### Table of net spin moment per atom and density of states near the Fermi level for crystals of three elements

Calculated net spin moment per atom and density of states near the Fermi level of 10 crystals of three elements. Method TPSS, program VASP 6.6.1. Before these calculations, all structures were relaxed with r2SCAN.

| crystal | net moment per atom (μB) | DOS within 0.2 eV of the Fermi level (states/eV per atom) |
|---|---|---|
| Mn3AlC (Pm-3m) | 1.26 | 1.024 |
| AlFe3C (Pm-3m) | 0.70 | 0.845 |
| CoCu2Sn (Heusler) | 0.34 | 0.655 |
| HfTiBr6 (Fm-3m) | 0.25 | 0.622 |
| TiNbO4 (I-4m2) | 0.11 | 0.522 |
| Ni2PbO3 (Cmmm) | 0.20 | 0.483 |
| Sr2CrO4 (I4/mmm) | 0.29 | 0.405 |
| Sr2VO4 (I4/mmm) | 0.13 | 0.323 |
| VPb2O4 (I4/mmm) | 0.14 | 0.275 |
| HfVO4 (P4/mmm) | 0.17 | 0.270 |

Where net spin moment per atom is larger, density of states near the Fermi level is mostly higher as well. For HfVO4 the net spin moment per atom is larger than for TiNbO4 (0.17 μB, 0.11 μB), but the density of states near the Fermi level is lower (0.270 states/eV per atom, 0.522 states/eV per atom).